### Films that contain germanium: band gap and ionisation energy

Below are 10 films that contain germanium. Their band gap and ionisation energy were calculated with r2SCAN. The program was the unnamed code.

```
crystal          crystal structure             film  band gap (eV)  ionisation energy (eV)
BaLi2GeS4(100)               I-42m            6.7 Å          3.144                   6.392
Si4GeC(110)                    P-1           13.8 Å          0.245                   5.016
Zn2GeSnAs4(100)                I-4            5.7 Å          0.240                   5.109
SiGe5(010)                    Imm2  6.0 Å, H-capped          1.671                   4.814
Ag2HgGeSe4(100)              I-42m            5.9 Å          1.406                   5.892
ZnGeO3(100)                   Pnma            5.1 Å          1.998                   6.605
Ge2SnO6(001)                  C2/c           10.6 Å          1.827                   7.507
In2Ge2O7(110)                 C2/m            5.2 Å          2.352                   7.756
GeN2(001)                     Pa-3           11.7 Å          1.586                   5.170
CaMgGe(110)           half-Heusler           19.2 Å          0.845                   3.723
```

In2Ge2O7(110) has the highest ionisation energy, with 7.756 eV. CaMgGe(110) has the lowest, with 3.723 eV. Crystals with a larger band gap mostly have a higher ionisation energy as well. An exception is BaLi2GeS4(100). Its band gap of 3.144 eV is larger than the 1.827 eV of Ge2SnO6(001). Its ionisation energy of 6.392 eV is lower than the 7.507 eV of Ge2SnO6(001). SiGe5(010) and Zn2GeSnAs4(100) are another exception. SiGe5(010) has the larger band gap, with 1.671 eV against 0.240 eV. Yet its ionisation energy of 4.814 eV is lower than that of Zn2GeSnAs4(100), which is 5.109 eV.